The table below lists the longitudinal speed of sound and bulk modulus of 11 crystals of space group Fm-3m. All values were calculated with MACE-MPA-0 in MACE.

| crystal | longitudinal speed of sound (km/s) | bulk modulus (GPa) |
|---|---|---|
| FeIr7 | 5.681 | 373.8 |
| Ca2TiTaO6 | 7.213 | 180.3 |
| SrHf2PbO6 | 5.816 | 170.5 |
| Ca2AlSbO6 | 7.940 | 161.8 |
| KNb2BiO6 | 6.107 | 156.6 |
| Ca2LiReO6 | 5.519 | 102.7 |
| Sr2LiReO6 | 5.046 | 93.3 |
| Ba2LiReO6 | 4.373 | 79.0 |
| Ca2OsH6 | 4.907 | 60.5 |
| Mg7Ta | 4.921 | 51.2 |
| PrMg3 | 4.588 | 38.5 |

The bulk modulus ranges from 38.5 GPa for PrMg3 to 373.8 GPa for FeIr7. Where the bulk modulus is higher, the longitudinal speed of sound is mostly higher too. FeIr7 and Ca2AlSbO6 run against this tendency. FeIr7 has the higher bulk modulus (373.8 GPa against 161.8 GPa), yet its longitudinal speed of sound is lower (5.681 km/s against 7.940 km/s). The tendency is broken once more by Ba2LiReO6 in comparison with Mg7Ta. Of the two, Ba2LiReO6 shows the higher bulk modulus, 79.0 GPa as opposed to 51.2 GPa. Its longitudinal speed of sound of 4.373 km/s is lower than that of Mg7Ta, which is 4.921 km/s. In the sequence Ca2LiReO6 102.7 GPa, Sr2LiReO6 93.3 GPa, Ba2LiReO6 79.0 GPa, each replacement down the group lowers the bulk modulus.

The calculations leave open whether all of these crystals can be made. Some exist only on paper.